## Computed formation energy, degree of spin polarisation near the Fermi level and net spin moment per atom in crystals that contain mercury

The following 7 crystals that contain mercury are listed with their formation energy, degree of spin polarisation near the Fermi level and net spin moment per atom, as calculated with PBE in the program GPAW. The mean atomic mass requires no calculation beyond the formula, so it is not a computed result.

| crystal | structure | mean atomic mass (u) | formation energy (eV/atom) | degree of spin polarisation (%) | net moment per atom (μB) |
|---|---|---|---|---|---|
| CoHgPb4 | I422 | 181.4 | 0.23 | 51 | 0.214 |
| MnCuHg2 | P4/mmm | 129.9 | 0.25 | 50 | 0.962 |
| Al2CuHgO4 | P-6m2 | 47.8 | -1.92 | 39 | 0.036 |
| MgVHg6 | P-6m2 | 159.8 | 0.13 | 38 | 0.387 |
| MnHgS2 | P3m1 | 79.9 | -0.33 | 38 | 1.248 |
| MnHgSi | half-Heusler | 94.5 | 0.60 | 34 | 1.480 |
| Mn3HgTe4 | P-3m1 | 109.5 | -0.09 | 33 | 1.374 |

The degree of spin polarisation near the Fermi level ranges from 33 % for Mn3HgTe4 to 51 % for CoHgPb4. On the whole, the crystals whose degree of spin polarisation near the Fermi level is higher are those whose net spin moment per atom is smaller. One counterexample is CoHgPb4, whose degree of spin polarisation near the Fermi level of 51 % is higher than that of Al2CuHgO4 (39 %), although its net spin moment per atom, 0.214 μB, is larger than the 0.036 μB of Al2CuHgO4.